# Results: layer spacing, density of states near the Fermi level and interlayer binding energy of sheets that contain selenium

This section reports the layer spacing, density of states near the Fermi level and interlayer binding energy of 7 sheets that contain selenium. The values were calculated with GPAW, using PBE+D3(BJ).

```
crystal                           form  layer spacing (Å)  DOS within 0.2 eV of the Fermi level (states/eV per atom)  binding energy of the two layers (J/m²)
TiSeS           turned 180°, S over Se             6.3283                                                       0.24                                   0.3526
HfTeSe            parallel, Te over Te             6.3926                                                       0.22                                   0.4421
TiTeSe            parallel, Se over Ti             6.4950                                                       0.44                                   0.4789
TaSe2       parallel, Se over a hollow             6.2936                                                       0.79                                   0.5591
NbSe2    turned 180°, Se over a hollow             6.1291                                                       0.86                                   0.6119
NbTeSe   turned 180°, Se over a hollow             6.3588                                                       0.97                                   0.6586
NiPtSe2        turned 180°, Se over Ni             6.3978                                                       0.61                                   0.7046
```

In general, the interlayer binding energy is higher where the density of states near the Fermi level is higher. This does not hold for NbSe2 compared with NiPtSe2. With a higher density of states near the Fermi level, 0.86 states/eV per atom versus 0.61 states/eV per atom, NbSe2 nonetheless has a lower interlayer binding energy, 0.6119 J/m² versus 0.7046 J/m². Of the crystals listed, NbTeSe has the highest density of states near the Fermi level, 0.97 states/eV per atom, and HfTeSe has the lowest density of states near the Fermi level, 0.22 states/eV per atom.